Surface energy and mean nearest-neighbour distance of films that contain oxygen

The table below lists the surface energy and mean nearest-neighbour distance of 19 films that contain oxygen, all calculated with SevenNet-l3i5 in SevenNet 0.13.0.

| crystal | crystal structure | film | surface energy (J/m²) | mean nearest-neighbour distance (Å) |
|---|---|---|---|---|
| ThSeO(100) | P4/nmm | 10.0 Å | 0.93 | 2.57 |
| Bi2TeO2(101) | I4/mmm | 11.3 Å | 0.31 | 2.46 |
| KScO2(11-20) | R-3m | 9.6 Å | 0.81 | 2.20 |
| SrHfO3(001) | Pnma | 11.5 Å | 1.19 | 2.12 |
| BaSrCuO3(100) | Pmmn | 3.7 Å | 0.62 | 2.12 |
| MgO(110) | rock salt | 9.0 Å | 2.06 | 2.05 |
| LiTiO2(001) | I4_1/amd | 6.3 Å | 0.90 | 2.01 |
| YNbO4(001) | P2/c | 5.3 Å | 0.74 | 1.95 |
| GaInO3(10-11) | R-3 | 8.6 Å | 1.39 | 1.94 |
| CuAgO2(010) | C2/m | 4.2 Å | 1.47 | 1.94 |
| AlInO3(11-20) | R3c | 10.3 Å | 1.19 | 1.92 |
| TiIrO4(100) | I-4m2 | 7.7 Å | 0.57 | 1.89 |
| NbAlO4(001) | C2/m | 18.7 Å | 0.68 | 1.88 |
| TaNbO5(100) | Pmn2_1 | 7.7 Å | 0.63 | 1.87 |
| HfGeO4(001) | I4_1/a | 10.5 Å | 0.89 | 1.85 |
| Al2O3(100) | C2/m | 17.2 Å | 0.64 | 1.80 |
| Ga2Ge2O7(001) | C2/c | 4.6 Å | 0.91 | 1.77 |
| SiGeN2O(100) | P2_1 | 9.6 Å | 1.67 | 1.69 |
| SiO2(001) | rutile | 4.0 Å | 2.77 | 1.67 |

The surface energy does not follow the mean nearest-neighbour distance in any clear way across these crystals. In the mean nearest-neighbour distance column the two ends are ThSeO(100) and SiO2(001): ThSeO(100) has the largest mean nearest-neighbour distance with 2.57 Å, and SiO2(001) the smallest mean nearest-neighbour distance with 1.67 Å. With nearly equal mean nearest-neighbour distance (1.69 Å and 1.67 Å), SiGeN2O(100) and SiO2(001) still end up with quite different values of the surface energy, 1.67 J/m² and 2.77 J/m².